Calculated density of states near the Fermi level, surface energy and mean nearest-neighbour distance of films with (110) faces

The following table summarises density of states near the Fermi level, surface energy and mean nearest-neighbour distance for 19 films with (110) faces. The values were computed in the unnamed code at the r2SCAN level.

| crystal | crystal structure | film | DOS within 0.2 eV of the Fermi level (states/eV per atom) | surface energy (J/m²) | mean nearest-neighbour distance (Å) |
|---|---|---|---|---|---|
| VO2(110) | P4_2/mnm | 12.8 Å | 0.3 | 0.3 | 1.8280 |
| SrCu2N2(110) | P2/m | 10.0 Å | 0.6 | 0.2 | 1.9952 |
| TiN(110) | rock salt | 13.4 Å | 0.4 | 2.9 | 2.0594 |
| ZrN(110) | rock salt | 19.3 Å | 0.4 | 2.8 | 2.2440 |
| AlCo(110) | CsCl type | 12.0 Å | 0.4 | 2.4 | 2.4136 |
| ZrSi2(110) | Fddd | 4.4 Å | 0.4 | 1.7 | 2.4887 |
| ScAl2GaP4(110) | P4/mmm | 12.9 Å | 0.3 | 0.6 | 2.4942 |
| TiTaSi4(110) | F222 | 8.3 Å | 0.5 | 2.6 | 2.5086 |
| VRu(110) | CsCl type | 12.6 Å | 1.3 | 2.5 | 2.5232 |
| Mo(110) | bcc | 20.1 Å | 0.7 | 3.1 | 2.6899 |
| Pt(110) | fcc | 12.5 Å | 1.7 | 2.1 | 2.7041 |
| PdPt2(110) | I4/mmm | 5.9 Å | 1.8 | 2.0 | 2.7248 |
| Ta3WMo2(110) | P4/mmm | 6.8 Å | 1.0 | 3.1 | 2.7528 |
| ZrOs(110) | CsCl type | 7.0 Å | 0.9 | 2.6 | 2.7763 |
| TiAl(110) | P4/mmm | 12.0 Å | 0.9 | 1.8 | 2.7878 |
| Ti(110) | fcc | 14.3 Å | 1.4 | 2.0 | 2.8187 |
| Li(110) | bcc | 7.3 Å | 0.5 | 0.5 | 2.9347 |
| Ca(110) | fcc | 9.8 Å | 1.2 | 0.6 | 3.8834 |
| Ra(110) | bcc | 10.7 Å | 1.0 | 0.3 | 4.4986 |

A clear connection between the surface energy and the mean nearest-neighbour distance is not apparent in these data.